The following table summarises the minimum direct gap and energy above the bulk obtained so far for 7 sheets that contain oxygen. Every value comes from a calculation with optB88-vdW, run in CP2K.

| crystal | form | minimum direct gap (eV) | energy above the bulk (J/m²) |
|---|---|---|---|
| WMoBr4O4 | 2 layers | 0.79 | 0.167 |
| Bi4BrCl3O4 | 2 layers | 2.42 | 0.474 |
| MoO3 | single layer | 2.58 | 0.475 |
| Ti2CO2 | single layer | 1.15 | 0.539 |
| CdH2O2 | 4 layers | 1.87 | 0.615 |
| Nb2O5 | 2 layers | 2.69 | 0.652 |
| LiH2NO3 | 2 layers | 2.63 | 0.719 |

The largest minimum direct gap in the table belongs to Nb2O5 (2.69 eV), and the smallest to WMoBr4O4 (0.79 eV). In most cases, the crystals whose energy above the bulk is higher are also those whose minimum direct gap is larger. Against this trend, Ti2CO2 combines a higher energy above the bulk than Bi4BrCl3O4 (0.539 J/m² versus 0.474 J/m²) with a minimum direct gap that is smaller (1.15 eV versus 2.42 eV).